Band gap and volume per atom of crystals with the fluorite structure

The following 9 crystals with the fluorite structure are listed with their band gap and volume per atom, as calculated in VASP 6.6.1 with rSCAN.

| crystal | band gap (eV) | volume per atom (Å³) |
|---|---|---|
| BaCl2 | 6.1 | 32.708 |
| SrCl2 | 5.9 | 28.373 |
| CaCl2 | 5.3 | 24.898 |
| AuPd2 | 0.0 | 19.101 |
| LaN2 | 0.0 | 16.454 |
| HgF2 | 1.5 | 14.272 |
| CdF2 | 3.7 | 13.072 |
| NiSi2 | 0.0 | 12.991 |
| CoSi2 | 0.0 | 12.490 |

Down one group, with the other element fixed, the band gap increases step by step: CaCl2 5.3 eV, SrCl2 5.9 eV, BaCl2 6.1 eV. As a tendency, band gap is larger in crystals whose volume per atom is larger. Compare AuPd2 and CdF2: volume per atom 19.101 Å³ against 13.072 Å³, band gap 0.0 eV against 3.7 eV. Here the larger volume per atom comes with a band gap that is smaller. Similar volume per atom, different band gap: CdF2 (13.072 Å³, 3.7 eV) and NiSi2 (12.991 Å³, 0.0 eV). Mean band gap: 5.8 eV for the 3 crystals that contain chlorine, 0.9 eV for the rest.